Computed values of shear moduli for crystals that contain oxygen

For 9 crystals that contain oxygen, the shear moduli were computed at the CHGNet 0.3.0 level with the chgnet package. The results are collected in the table. The mean atomic mass is not a result of the calculations but follows directly from the formula.

```json
[
  {"crystal": "Cu2O", "structure": "Pn-3m", "mean atomic mass (u)": 47.7, "shear modulus (GPa)": 1.7},
  {"crystal": "CoCO3", "structure": "R-3c", "mean atomic mass (u)": 23.8, "shear modulus (GPa)": 5.3},
  {"crystal": "InAg2SbO5", "structure": "P4mm", "mean atomic mass (u)": 59.1, "shear modulus (GPa)": 18.5},
  {"crystal": "Cs2KScV2O8", "structure": "P3m1", "mean atomic mass (u)": 41.4, "shear modulus (GPa)": 19.1},
  {"crystal": "In6MoO12", "structure": "R-3", "mean atomic mass (u)": 51.4, "shear modulus (GPa)": 38.5},
  {"crystal": "Ta3VO10", "structure": "P1", "mean atomic mass (u)": 53.8, "shear modulus (GPa)": 42.3},
  {"crystal": "Er2Si2O7", "structure": "C2/m", "mean atomic mass (u)": 45.7, "shear modulus (GPa)": 52.5},
  {"crystal": "Mg3CuO4", "structure": "Pm-3m", "mean atomic mass (u)": 25.1, "shear modulus (GPa)": 65.9},
  {"crystal": "TiTaO4", "structure": "R-3m", "mean atomic mass (u)": 48.8, "shear modulus (GPa)": 80.0}
]
```

Of all entries, the shear modulus is highest for TiTaO4 (80.0 GPa) and lowest for Cu2O (1.7 GPa). No systematic connection is found between the mean atomic mass and the shear modulus of the crystals listed.